Tabulated electron affinity, band gap and ionisation energy for films with (10-10) faces

Collected below are the electron affinity, band gap and ionisation energy of 6 films with (10-10) faces, obtained from HSE06 calculations carried out with VASP 6.6.1. For the structures themselves, a prior relaxation with LDA was used.

\begin{tabular}{lrrrrr}
\hline
crystal & crystal structure & film & electron affinity (eV) & band gap (eV) & ionisation energy (eV) \\
\hline
ZnS(10-10) & wurtzite & 16.2 Å & 2.93 & 3.6 & 6.6 \\
AlAs(10-10) & wurtzite & 3.4 Å & 2.85 & 3.3 & 6.1 \\
GeS2(10-10) & P3\_221 & 11.5 Å & 3.83 & 3.0 & 6.9 \\
Al5InSb6(10-10) & P31m & 19.6 Å & 3.72 & 1.4 & 5.2 \\
InSb(10-10) & wurtzite & 15.7 Å & 3.71 & 1.1 & 4.8 \\
InN(10-10) & wurtzite & 12.2 Å & 4.65 & 0.9 & 5.6 \\
\hline
\end{tabular}

The largest electron affinity in the table, 4.65 eV, belongs to InN(10-10), whereas AlAs(10-10) has the smallest, 2.85 eV. Crystals with a larger electron affinity tend to have a smaller band gap. The tendency is not without exceptions. Thus GeS2(10-10) has a larger electron affinity than InSb(10-10) (3.83 eV against 3.71 eV), yet its band gap is larger: 3.0 eV compared with 1.1 eV. Averaged over the 3 crystals that contain indium, the electron affinity is 4.03 eV, whereas the others average 3.20 eV.